## The density of states near the Fermi level and work function of films with (100) faces

For 10 films with (100) faces, the table gives the density of states near the Fermi level and work function as calculated with PW91. The calculations were run in PySCF. Before these calculations, the structures had been relaxed with a different method, PBEsol.

```
crystal,crystal structure,film,DOS within 0.2 eV of the Fermi level (states/eV per atom),work function (eV)
WMoSi2Ge2(100),–,"8 Å, Ge at the surface",0.57,4.3
WMoSi2As2(100),–,"8 Å, As at the surface",0.70,4.7
WP2(100),Cmc2_1,9.5 Å,0.58,4.9
Pt2SiGe(100),–,"7 Å, Ge at the surface",0.26,4.9
WMoSi4(100),–,"8 Å, Si at the surface",0.52,4.6
Ta2Si(100),I4/mcm,9.2 Å,0.86,3.9
SnP(100),I4mm,7.6 Å,0.41,4.7
AuRuGe2(100),Pmn2_1,3.7 Å,0.82,4.5
Ta2Pt6Si3Ge(100),–,"7 Å, Ta at the surface",0.43,4.8
Al2WMoSi2(100),–,"8 Å, Al at the surface",0.75,3.2
```

The highest density of states near the Fermi level in the table belongs to Ta2Si(100) (0.86 states/eV per atom), and the lowest to Pt2SiGe(100) (0.26 states/eV per atom). Across most of the table, the crystals with a higher density of states near the Fermi level are the ones with a smaller work function. One exception is WP2(100) compared with SnP(100): its density of states near the Fermi level is higher, 0.58 states/eV per atom against 0.41 states/eV per atom, but its work function of 4.9 eV is larger than the 4.7 eV of SnP(100).